The table lists minimum optical phonon frequency and volume per atom for 8 crystals of space group C2 that contain oxygen, calculated with PBEsol in the unnamed code.

\begin{tabular}{lrr}
\hline
crystal & min. optical phonon at Γ (cm⁻¹) & volume per atom (Å³) \\
\hline
B3BiO6 & 122 & 11.65 \\
Y2TaNbO8 & 124 & 12.07 \\
Sn3CO8 & 63 & 12.38 \\
Si2GeO6 & 119 & 13.04 \\
Si3GeO8 & 51 & 14.70 \\
SiGeO4 & 36 & 15.60 \\
RbCuH2O2 & -112 & 15.65 \\
SnSiO4 & 41 & 17.83 \\
\hline
\end{tabular}

Of the crystals listed, Y2TaNbO8 has the highest minimum optical phonon frequency (124 cm⁻¹) and RbCuH2O2 the lowest minimum optical phonon frequency (-112 cm⁻¹). Where the volume per atom is larger, the minimum optical phonon frequency is mostly lower. Against this tendency, Y2TaNbO8 has a larger volume per atom than B3BiO6 (12.07 Å³ against 11.65 Å³) and still a higher minimum optical phonon frequency (124 cm⁻¹ against 122 cm⁻¹). The volume per atom of SiGeO4 (15.60 Å³) is close to that of RbCuH2O2 (15.65 Å³), yet their minimum optical phonon frequency differs clearly, 36 cm⁻¹ against -112 cm⁻¹.

Frequencies listed as negative are imaginary, which shows that the structure is not stable in this form.